Here we turn to 10 crystals that contain barium. Their densities of states near the Fermi level, as listed in the table, come from calculations with PBEsol performed in Quantum ESPRESSO 7.5. For the structures themselves, a prior relaxation with PBE was used. The column for mean atomic mass stands apart from the others, being derived from the formula rather than calculated.

| crystal | structure | mean atomic mass (u) | DOS within 0.2 eV of the Fermi level (states/eV per atom) |
|---|---|---|---|
| BaRh2B2 | I4/mmm | 72.95 | 0.25 |
| BaNi2SiPb | I4mm | 98.00 | 0.66 |
| BaSrIrO4 | I4mm | 68.74 | 0.56 |
| BaSi | Cmcm | 82.71 | 0.34 |
| BaMgAs | I4/mmm | 78.85 | 0.57 |
| Ba2NbFeO6 | Pmm2 | 51.94 | 0.22 |
| Ba2TiNbO6 | P4/mmm | 51.14 | 0.21 |
| BaCuRuAs2 | I-4m2 | 90.36 | 0.73 |
| BaSrAs | I4/mmm | 99.96 | 0.46 |
| BaZn2B2 | I4/mmm | 57.94 | 0.42 |

Of the crystals listed, BaCuRuAs2 has the highest density of states near the Fermi level, at 0.73 states/eV per atom, and Ba2TiNbO6 the lowest, at 0.21 states/eV per atom. Crystals with a higher density of states near the Fermi level tend to have a higher mean atomic mass as well. Counter to this trend, the density of states near the Fermi level of BaSrIrO4 (0.56 states/eV per atom) is higher than that of BaSi (0.34 states/eV per atom), and yet the mean atomic mass of BaSrIrO4 (68.74 u) is lower than that of BaSi (82.71 u). Another departure concerns BaMgAs, whose density of states near the Fermi level of 0.57 states/eV per atom is higher than the 0.46 states/eV per atom of BaSrAs. Even so, the mean atomic mass of BaMgAs (78.85 u) is lower than that of BaSrAs (99.96 u). Taken together, the 3 crystals that contain arsenic reach a mean density of states near the Fermi level of 0.59 states/eV per atom. For the remaining crystals the mean is 0.38 states/eV per atom.